The table lists the volume per atom, Poisson's ratio, bulk modulus and longitudinal speed of sound of 12 crystals that contain titanium, calculated with SevenNet-0 in SevenNet 0.13.0.

| crystal | structure | volume per atom (Å³) | Poisson's ratio | bulk modulus (GPa) | longitudinal speed of sound (km/s) |
|---|---|---|---|---|---|
| TiCrC2 | Fd-3m | 9.22 | 0.327 | 270 | 8.58 |
| TiTa2N3 | Amm2 | 10.67 | 0.298 | 319 | 6.65 |
| HfTiN2 | Cm | 10.75 | 0.329 | 286 | 6.64 |
| HfTiSiGeO8 | I-4m2 | 10.98 | 0.333 | 207 | 7.37 |
| Ti4V4Mn4FeCo3 | I4mm | 12.41 | 0.415 | 230 | 6.34 |
| Hf2TiSi3C6 | P31m | 12.44 | 0.345 | 193 | 6.71 |
| BaSr2Ti3O9 | P-3m1 | 12.56 | 0.250 | 164 | 7.46 |
| Sr2TiNbO6 | P4/mmm | 13.00 | 0.293 | 165 | 7.17 |
| Ti2MoGe2 | P4/mbm | 15.88 | 0.364 | 150 | 5.46 |
| TiTaW2 | Cmm2 | 16.70 | 0.430 | 202 | 4.04 |
| Ti6AlSn | P-3m1 | 17.38 | 0.425 | 110 | 5.07 |
| Ti2CoRuSb2 | R3m | 18.42 | 0.393 | 122 | 4.61 |

Of the crystals listed, TiTa2N3 has the highest bulk modulus (319 GPa) and Ti6AlSn the lowest (110 GPa). Crystals with a larger volume per atom generally have a lower bulk modulus. TiTaW2 departs from this tendency: its volume per atom is larger than that of BaSr2Ti3O9 (16.70 Å³ against 12.56 Å³), yet its bulk modulus is higher (202 GPa against 164 GPa).